The table lists the maximum gap near the Fermi level and defect formation energy of 10 point defects in crystals that contain silicon. All values were calculated with PBEsol in GPAW.

```
crystal   crystal structure                                             defect  max. gap near the Fermi level (eV)  defect formation energy (eV)
Si4SnC5               I-4m2                  Sn interstitial, cell of 51 atoms                                0.26                        10.871
SiC                  P6_3mc                  Si interstitial, cell of 33 atoms                                0.31                         9.093
ZnCoSiO4               Imma                Co-on-Si antisite, cell of 28 atoms                                0.32                         4.140
TiSiC2                  R3m                 C-on-Ti antisite, cell of 64 atoms                                0.84                         3.788
SiPb2Se4             P2_1/c         Se vacancy (site 4 of 4), cell of 27 atoms                                1.12                         1.944
TiSiO4                 Cmmm                Ti-on-Si antisite, cell of 24 atoms                                1.37                        -0.828
SnSiO4              P-42_1m          O vacancy (3-fold site), cell of 23 atoms                                1.81                         4.337
Si3SnC4                  Cm  Sn-on-Si antisite (site 1 of 3), cell of 32 atoms                                1.92                         2.353
Si2GeN4                Imma                Si-on-Ge antisite, cell of 28 atoms                                2.09                        -2.622
Ge2SiN4                Imma                Ge-on-Si antisite, cell of 28 atoms                                2.27                         2.431
```

At the top of the range in defect formation energy stands the Sn interstitial in Si4SnC5, with 10.871 eV. At the bottom stands the Si-on-Ge antisite in Si2GeN4, with -2.622 eV. Crystals with a higher defect formation energy mostly have a smaller maximum gap near the Fermi level. This is a tendency, not a strict rule. One exception is the Ge-on-Si antisite in Ge2SiN4 compared with the Ti-on-Si antisite in TiSiO4: the Ge-on-Si antisite in Ge2SiN4 has the higher defect formation energy of the two (2.431 eV against -0.828 eV), yet its maximum gap near the Fermi level is larger (2.27 eV against 1.37 eV). If only the 4 crystals that contain carbon are taken, the mean defect formation energy is 6.526 eV. For the others, the mean is 1.567 eV. Neutral defects are considered. The energies are for atoms exchanged with the pure elements.